Exercise: comparing effective electron mass, minimum direct gap, effective hole mass and lattice parameter a across crystals of space group P3m1 that contain sulfur

The table below lists the effective electron mass, minimum direct gap, effective hole mass and lattice parameter a of 6 crystals of space group P3m1 that contain sulfur, all calculated with rev-vdW-DF2 in VASP.

| crystal | electron mass (mₑ) | minimum direct gap (eV) | hole mass (mₑ) | a (Å) |
|---|---|---|---|---|
| Zr2Sn3Se5S5 | 0.6 | 0.9 | 0.3 | 3.7526 |
| ScGeBi3S7 | 0.2 | 0.9 | 0.7 | 3.9240 |
| ZrSn4Se2S8 | 0.5 | 1.0 | 0.6 | 3.7146 |
| HfSn2SeS5 | 0.5 | 1.1 | 0.6 | 3.6886 |
| PtSnS4 | 0.5 | 1.4 | 1.1 | 3.6209 |
| AlSiPS | 0.5 | 2.0 | 0.5 | 3.5637 |

Of all the crystals listed, ScGeBi3S7 has the largest lattice parameter a, 3.9240 Å, while AlSiPS has the smallest, 3.5637 Å. Comparing the columns, crystals with a larger lattice parameter a mostly have a smaller minimum direct gap.